Below are the band gap, mean nearest-neighbour distance and ionisation energy for 19 films with (11-20) faces, calculated with PBE as implemented in VASP.

<table>
<tr><th>crystal</th><th>crystal structure</th><th>film</th><th>band gap (eV)</th><th>mean nearest-neighbour distance (Å)</th><th>ionisation energy (eV)</th></tr>
<tr><td>CsMgCl3(11-20)</td><td>–</td><td>7 Å, Cl at the surface</td><td>4.7</td><td>2.693</td><td>6.8</td></tr>
<tr><td>LaAlO3(11-20)</td><td>R-3c</td><td>10.8 Å</td><td>3.8</td><td>1.985</td><td>6.1</td></tr>
<tr><td>Zn2Cd2HgS5(11-20)</td><td>R3m</td><td>6.1 Å</td><td>1.6</td><td>2.408</td><td>5.9</td></tr>
<tr><td>Cd2SeS(11-20)</td><td>R3m</td><td>4.3 Å</td><td>2.0</td><td>2.520</td><td>5.9</td></tr>
<tr><td>La2ScAlO6(11-20)</td><td>R-3</td><td>11.2 Å</td><td>3.8</td><td>2.019</td><td>5.9</td></tr>
<tr><td>MgHg4S5(11-20)</td><td>R3m</td><td>4.2 Å</td><td>1.5</td><td>2.464</td><td>5.8</td></tr>
<tr><td>HfAl2CdO6(11-20)</td><td>P-3m1</td><td>5.1 Å</td><td>2.4</td><td>1.865</td><td>5.7</td></tr>
<tr><td>Ag2BrCl(11-20)</td><td>R-3m</td><td>6.1 Å</td><td>0.7</td><td>2.775</td><td>5.6</td></tr>
<tr><td>Mg2ZnHgTe4(11-20)</td><td>R3m</td><td>6.9 Å</td><td>1.6</td><td>2.731</td><td>5.4</td></tr>
<tr><td>ZnCdTe2(11-20)</td><td>R3m</td><td>9.0 Å</td><td>1.5</td><td>2.688</td><td>5.3</td></tr>
<tr><td>Ga2In2AsPN2(11-20)</td><td>–</td><td>8 Å, P at the surface</td><td>0.6</td><td>2.085</td><td>5.2</td></tr>
<tr><td>In5As3P2(11-20)</td><td>R3m</td><td>4.3 Å</td><td>1.7</td><td>2.564</td><td>5.2</td></tr>
<tr><td>B2SbP(11-20)</td><td>P3m1</td><td>3.5 Å</td><td>0.8</td><td>1.937</td><td>5.1</td></tr>
<tr><td>Al3In2SbAs4(11-20)</td><td>R3m</td><td>6.4 Å</td><td>0.4</td><td>2.527</td><td>5.1</td></tr>
<tr><td>Ga2AsN(11-20)</td><td>R3m</td><td>5.5 Å</td><td>0.3</td><td>2.065</td><td>4.9</td></tr>
<tr><td>Al2InSb3(11-20)</td><td>P3m1</td><td>6.7 Å</td><td>0.2</td><td>2.718</td><td>4.8</td></tr>
<tr><td>Ge4SnTe4S(11-20)</td><td>R3m</td><td>8.4 Å</td><td>0.8</td><td>2.723</td><td>4.8</td></tr>
<tr><td>Li4IN(11-20)</td><td>R-3m</td><td>7.7 Å</td><td>1.7</td><td>2.097</td><td>3.9</td></tr>
<tr><td>CsLaNF(11-20)</td><td>R3m</td><td>7.7 Å</td><td>0.7</td><td>2.462</td><td>2.0</td></tr>
</table>

The band gap is largest for CsMgCl3(11-20), at 4.7 eV, and smallest for Al2InSb3(11-20), at 0.2 eV. Crystals with a larger band gap tend to have a higher ionisation energy as well, though the trend is not strict. One pair that goes against the trend is Li4IN(11-20) and Ag2BrCl(11-20). The band gap is 1.7 eV for Li4IN(11-20) and 0.7 eV for Ag2BrCl(11-20), while the ionisation energy is 3.9 eV and 5.6 eV, so the ionisation energy of Li4IN(11-20) is lower despite its larger band gap. In5As3P2(11-20) versus MgHg4S5(11-20) breaks the pattern too. Although In5As3P2(11-20) is the one with the larger band gap (1.7 eV, where MgHg4S5(11-20) has 1.5 eV), its ionisation energy is lower, with 5.2 eV for In5As3P2(11-20) compared with 5.8 eV for MgHg4S5(11-20). Averaged over the 3 entries that contain oxygen, the band gap is 3.3 eV, while the remaining crystals average 1.3 eV.